For this exercise we computed the density of states near the Fermi level, maximum zone-centre phonon frequency without LO shift and band gap of 8 crystals that contain scandium with r2SCAN, using VASP, and collected the results in the following table.

| crystal | structure | DOS within 0.2 eV of the Fermi level (states/eV per atom) | max. phonon at Γ, no LO shift (cm⁻¹) | band gap (eV) |
|---|---|---|---|---|
| ScAg | P4/nmm | 1.34 | 209.2 | 0.000 |
| ScCu2 | I4/mmm | 0.36 | 263.4 | 0.000 |
| ScNi2Si2 | I4/mmm | 0.65 | 463.0 | 0.000 |
| ScCo3B2 | P6/mmm | 0.50 | 676.6 | 0.000 |
| ScInSn | half-Heusler | 0.97 | 159.9 | 0.000 |
| ScPdSn | half-Heusler | 0.86 | 209.6 | 0.000 |
| ScGa3 | Cu3Au type | 0.40 | 254.1 | 0.000 |
| ScSe | rock salt | 0.61 | 237.7 | 0.000 |

On the whole, the density of states near the Fermi level falls as the maximum zone-centre phonon frequency without LO shift rises: where the maximum zone-centre phonon frequency without LO shift is higher, the density of states near the Fermi level is usually lower. You can see an exception in ScNi2Si2 and ScGa3: ScNi2Si2 has the higher maximum zone-centre phonon frequency without LO shift of the two, 463.0 cm⁻¹ compared with 254.1 cm⁻¹, and still its density of states near the Fermi level (0.65 states/eV per atom) is higher than that of ScGa3 (0.40 states/eV per atom).

As for the maximum zone-centre phonon frequency without LO shift, the two ends of the range are marked by ScCo3B2 with 676.6 cm⁻¹ and by ScInSn with 159.9 cm⁻¹. With maximum zone-centre phonon frequencies without LO shift of 209.2 cm⁻¹ and 209.6 cm⁻¹, ScAg and ScPdSn are practically alike in this respect, but their densities of states near the Fermi level of 1.34 states/eV per atom and 0.86 states/eV per atom are clearly apart.